### Ionisation energy, electron affinity, mean nearest-neighbour distance and surface energy for a set of films with (11-20) faces that contain carbon

I calculated the ionisation energy, electron affinity, mean nearest-neighbour distance and surface energy of 12 films with (11-20) faces that contain carbon with PBE, using GPAW, and collected the results in the table below.

```
crystal         crystal structure    film  ionisation energy (eV)  electron affinity (eV)  mean nearest-neighbour distance (Å)  surface energy (J/m²)
Rb2PdC2(11-20)              P-3m1   5.5 Å                    1.55                     0.7                               2.0887                    0.2
Cs2PtC2(11-20)              P-3m1  11.5 Å                    1.90                     1.2                               2.1658                    0.2
Na2PtC2(11-20)              P-3m1   4.5 Å                    2.98                     2.1                               1.8912                    0.4
HfSiC2(11-20)                P3m1   8.3 Å                    3.62                     2.9                               1.9599                    1.5
SiGePbC(11-20)                R3m   3.9 Å                    4.73                     3.9                               2.0533                    0.7
In2TeC(11-20)                 R3m   4.0 Å                    5.01                     4.0                               2.3121                    0.4
GeSn2C(11-20)                 R3m   4.0 Å                    4.50                     4.0                               2.2356                    0.4
TiSiC2(11-20)                 R3m   4.8 Å                    4.15                     4.1                               1.8848                    2.1
Ge3C(11-20)                   R3m   7.3 Å                    4.24                     4.2                               2.1067                    0.6
SiSn2C(11-20)                P3m1   7.8 Å                    4.70                     4.2                               2.2686                    0.5
SiC(11-20)                  P-6m2  10.8 Å                    5.06                     4.4                               1.7147                    1.7
Si3SnC4(11-20)               P3m1   6.4 Å                    5.23                     4.5                               1.8579                    2.0
```

- I see a tendency for crystals with a larger electron affinity to have a higher surface energy too, with some exceptions.
- Compare SiSn2C(11-20) with HfSiC2(11-20). With 4.2 eV against 2.9 eV, SiSn2C(11-20) has a larger electron affinity, yet its surface energy of 0.5 J/m² is lower than the 1.5 J/m² of HfSiC2(11-20).
- I see the same kind of exception for SiC(11-20) and TiSiC2(11-20). With 4.4 eV, SiC(11-20) has a larger electron affinity than TiSiC2(11-20) with 4.1 eV, but its surface energy of 1.7 J/m² is lower than the 2.1 J/m² of TiSiC2(11-20).